**Calculated volumes per atom of crystals that contain antimony**

Listed here are the volumes per atom of 14 crystals that contain antimony, as obtained from LDA calculations run in VASP 6.6.1. The mean atomic mass column needs no calculation, since it follows from the formula alone.

```
crystal        structure  volume per atom (Å³)  mean atomic mass (u)
ScNi2Sb          Heusler                  14.3                 71.03
Zn2Si2Sb3As           C2                  25.0                 78.39
B2SbAs               R3m                  15.5                 54.58
BaSb2             P6/mmm                  34.0                126.95
Ga3SbP2             Imm2                  22.0                 65.48
Ga4Sb3N             Amm2                  22.9                 82.27
In2SbN             P-4m2                  22.9                 91.35
CdCoSb2S2             Pm                  19.8                 79.83
Al3SbP2             P3m1                  22.8                 44.11
PtSb4               Ccce                  24.4                136.42
Ba6Na2BiSbO12        R-3                  16.4                 63.30
CoSb6S2            P-62m                  22.0                 94.85
BiSbTe3           P2_1/m                  32.4                142.71
Al5Sb4As          P4/mmm                  20.6                 69.69
```

The largest volume per atom in the table belongs to BaSb2, at 34.0 Å³. The smallest belongs to ScNi2Sb, at 14.3 Å³. If one sorts the crystals by volume per atom, the mean atomic mass mostly increases along with it: a larger volume per atom tends to come with a higher mean atomic mass. Compare Al3SbP2 with ScNi2Sb. The volume per atom of Al3SbP2 is larger (22.8 Å³ against 14.3 Å³), while its mean atomic mass is lower (44.11 u against 71.03 u), contrary to the tendency. In2SbN and Al3SbP2 have nearly the same volume per atom (22.9 Å³ and 22.8 Å³) but clearly different mean atomic mass (91.35 u and 44.11 u).

As a rule, LDA underestimates volumes slightly compared with measurement, so the densities it gives are slightly too high.